### Crystals of space group Cmmm: band gaps

Listed below are the band gaps of 7 crystals of space group Cmmm, as calculated with PW91 in PySCF 2.15.1. The geometries come from an earlier relaxation with PBEsol. Unlike the other columns, the mean atomic mass was not calculated but taken from the formula.

| crystal | band gap (eV) | mean atomic mass (u) |
|---|---|---|
| SnSiO4 | 2.00 | 35.1 |
| Sn | 0.00 | 118.7 |
| Cs3I2Br | 3.97 | 122.1 |
| TiSi3O8 | 1.73 | 21.7 |
| TiGeO4 | 1.20 | 30.7 |
| HfGeO4 | 1.60 | 52.5 |
| CuPd3 | 0.00 | 95.7 |

In this table, mean atomic mass and band gap show no clear relation.